**Volume per atom, minimum optical phonon frequency and longitudinal speed of sound for a set of crystals that contain oxygen**

Below are 12 crystals that contain oxygen with their volume per atom, minimum optical phonon frequency and longitudinal speed of sound, all calculated with LAK using VASP.

\begin{tabular}{lrrrr}
\hline
crystal & structure & volume per atom (Å³) & min. optical phonon at Γ (cm⁻¹) & longitudinal speed of sound (km/s) \\
\hline
BeSeO4 & I-4 & 12.854 & 180.7 & 4.8 \\
YNbO4 & Cmmm & 13.543 & -248.9 & 7.6 \\
BeTeO4 & I-4 & 14.880 & 156.8 & 3.6 \\
Zr3GeO8 & P-43m & 11.143 & 143.6 & 7.8 \\
SrZrO3 & cubic perovskite & 14.559 & -54.9 & 7.5 \\
TiGeO3 & cubic perovskite & 11.870 & -249.5 & 8.1 \\
HfSi2GeO8 & Immm & 9.485 & 75.4 & 8.5 \\
SnPbO3 & cubic perovskite & 13.766 & -103.6 & 5.7 \\
SrTiO3 & cubic perovskite & 12.258 & -97.6 & 8.1 \\
HfPbO3 & cubic perovskite & 14.258 & -108.6 & 5.5 \\
SrHfO3 & cubic perovskite & 14.065 & 45.7 & 6.6 \\
PbZrO3 & cubic perovskite & 14.743 & -129.9 & 5.9 \\
\hline
\end{tabular}

As a tendency, the volume per atom is smaller where the longitudinal speed of sound is higher. SrZrO3 and BeSeO4 go against it. Although the longitudinal speed of sound of SrZrO3 (7.5 km/s) is higher than that of BeSeO4 (4.8 km/s), its volume per atom (14.559 Å³) is larger than the 12.854 Å³ of BeSeO4. The highest longitudinal speed of sound belongs to HfSi2GeO8, at 8.5 km/s, and the lowest longitudinal speed of sound to BeTeO4, at 3.6 km/s.

Where a frequency in the table is negative, it is imaginary, so the structure cannot be stable in this form.